**Calculated volume per atom, Young's modulus and bulk modulus of crystals of space group R3**

The table below lists the volume per atom, Young's modulus and bulk modulus of 18 crystals of space group R3, all calculated at the MACE-MPA-0 level with MACE.

```
crystal        volume per atom (Å³)  Young's modulus (GPa)  bulk modulus (GPa)
GaIn6P7                      25.839                     79                  70
MgZn5S6                      20.726                     75                  66
Pt4SbP7                      16.824                    232                 172
BaSrLaRuO6                   15.673                    108                 114
Ta3Co2WMo3                   15.501                    179                 210
Al4Pt3Rh                     14.489                    212                 185
In3BiO6                      14.078                    134                 132
Ti3Ag2P6TeO24                13.736                    103                  81
NiSnBi2O6                    13.520                    125                 103
BaCo2AsPO8                   13.392                     95                  67
LaSc2TiO6                    12.652                    134                 134
VIn3O6                       12.465                    161                 160
LiTiSnBiO6                   12.378                    134                 110
LaSc2GaO6                    12.328                    163                 145
ZnCuSn2O6                    11.838                    132                 170
LuAl3O6                       9.752                    258                 192
VAlNi2O6                      9.655                    217                 193
TiAl2GaO6                     9.542                    238                 201
```

The Young's modulus ranges from 75 GPa for MgZn5S6 to 258 GPa for LuAl3O6. Taken as a whole, the table shows the bulk modulus increasing with the Young's modulus, albeit not in every case. The tendency does not hold for Pt4SbP7 and Ta3Co2WMo3. Although the Young's modulus of Pt4SbP7 is higher (232 GPa as against 179 GPa), its bulk modulus of 172 GPa is lower than the 210 GPa of Ta3Co2WMo3. Those crystals that contain aluminium, 4 in number, average 231 GPa in Young's modulus, whereas the rest average 132 GPa.